The values in the table are computed ones: the minimum direct gap, ionisation energy, mean nearest-neighbour distance and electron affinity of 13 films with (100) faces, from LDA runs in VASP 6.6.1.

```
crystal          crystal structure                     film  minimum direct gap (eV)  ionisation energy (eV)  mean nearest-neighbour distance (Å)  electron affinity (eV)
SiO2(100)                 P4_12_12                    7.4 Å                     5.54                   8.163                                1.617                     2.6
CO2(100)                  P4_12_12                    4.0 Å                     4.49                   8.112                                1.241                     3.7
Ga2O3(100)                    C2/m                   11.8 Å                     2.38                   7.303                                1.851                     4.9
Mg2ZnO3(100)                P2_1/m                    5.1 Å                     0.97                   6.709                                1.872                     5.7
HfO2(100)                 P4_2/nmc                    3.5 Å                     3.84                   6.338                                1.964                     2.5
Li2HfO3(100)                  C2/m                    9.3 Å                     4.66                   6.255                                1.985                     2.2
B3PN2(100)                    Imm2                    8.3 Å                     1.76                   6.163                                1.589                     4.6
LaLuO3(100)                   Pnma                   11.8 Å                     3.35                   5.631                                2.167                     2.4
Al3As2P(100)                 I-4m2                    7.9 Å                     1.54                   5.631                                2.377                     4.5
Li3ICl2(100)                I4/mmm                    3.9 Å                     3.30                   5.482                                2.405                     2.2
GaIn2As3(100)                I-4m2                    8.3 Å                     0.79                   5.039                                2.516                     4.2
Al2InSb2As(100)              I-4m2                    8.6 Å                     0.66                   4.893                                2.573                     4.3
BaCu2PbO3(100)                   –  13 Å, Pb at the surface                     1.05                   4.607                                1.952                     3.6
```

Among these crystals, CO2(100) has the smallest mean nearest-neighbour distance, 1.241 Å, while Al2InSb2As(100) has the largest mean nearest-neighbour distance, 2.573 Å. If you compare two crystals from the table, the one with the higher ionisation energy usually has the smaller mean nearest-neighbour distance.

The tendency does not hold for Al3As2P(100) and BaCu2PbO3(100). The ionisation energy of Al3As2P(100) is higher, 5.631 eV compared with 4.607 eV, but its mean nearest-neighbour distance, 2.377 Å, is larger than that of BaCu2PbO3(100), 1.952 Å. Another exception appears when Mg2ZnO3(100) is compared with B3PN2(100). Although Mg2ZnO3(100) has the higher ionisation energy of the two (6.709 eV versus 6.163 eV), its mean nearest-neighbour distance of 1.872 Å is larger than the value of 1.589 Å found for B3PN2(100).